# Density, volume per atom and maximum zone-centre phonon frequency without LO shift of elemental crystals

Using PET-OMat-S+D3(BJ) as implemented in UPET 0.3.1, we obtain the density, volume per atom and maximum zone-centre phonon frequency without LO shift of 7 elemental crystals, shown in the table.

```
crystal      density (g/cm³)  volume per atom (Å³)  max. phonon at Γ, no LO shift (cm⁻¹)
Te (P3_121)            6.472                 32.74                                   134
Se (P3_221)            5.185                 25.29                                   208
C (diamond)            3.540                  5.63                                  1260
Te (P3_221)            6.471                 32.74                                   135
As (R-3m)              5.888                 21.13                                   249
Se (P3_121)            5.187                 25.28                                   207
S (P3_121)             2.318                 22.96                                   455
```

The maximum zone-centre phonon frequency without LO shift ranges from 134 cm⁻¹ for Te (P3_121) to 1260 cm⁻¹ for C. A larger volume per atom largely goes together with a lower maximum zone-centre phonon frequency without LO shift, though not for every pair of crystals. Se (P3_221) departs from this trend: its volume per atom is larger than that of Se (P3_121) (25.29 Å³ against 25.28 Å³), yet its maximum zone-centre phonon frequency without LO shift is higher (208 cm⁻¹ against 207 cm⁻¹).